## A table of density and volume per atom for crystals of space group P-42m

Using UPET 0.3.1 with PET-OMAD-S, the density and volume per atom of 12 crystals of space group P-42m were calculated, and they are listed in the following table. The mean atomic mass is taken from the formula, so it is not an output of the calculations.

| crystal | mean atomic mass (u) | density (g/cm³) | volume per atom (Å³) |
|---|---|---|---|
| GeSnPb6 | 179.32 | 7.8 | 37.989 |
| Ga2In2Sb3P | 95.67 | 5.5 | 29.052 |
| NbAg3Se4 | 91.55 | 6.1 | 24.742 |
| In5CuSe8 | 90.67 | 5.5 | 27.189 |
| Zn4Te2SeS | 78.47 | 5.4 | 24.241 |
| Ca4SiI2Br2 | 66.89 | 3.0 | 37.609 |
| NaCaYCu2S4 | 45.26 | 3.3 | 22.880 |
| Si6GeSn | 44.98 | 3.4 | 21.879 |
| YAl2InN4 | 39.21 | 4.9 | 13.314 |
| ScAlGa2N4 | 33.43 | 4.7 | 11.834 |
| Sc6AlInN8 | 32.72 | 3.9 | 13.820 |
| Li2VCuS4 | 32.08 | 2.3 | 23.015 |

The volume per atom of GeSnPb6, 37.989 Å³, is the largest value in the table, and that of ScAlGa2N4, 11.834 Å³, is the smallest. Crystals with a higher mean atomic mass mostly have a larger volume per atom as well.

NbAg3Se4 and Ca4SiI2Br2 break the pattern. The mean atomic mass is 91.55 u for NbAg3Se4 and 66.89 u for Ca4SiI2Br2, yet the volume per atom of NbAg3Se4, 24.742 Å³, is smaller than the 37.609 Å³ of Ca4SiI2Br2. Grouping the crystals shows that the 3 which contain aluminium reach a mean volume per atom of 12.989 Å³, against 27.622 Å³ for the others.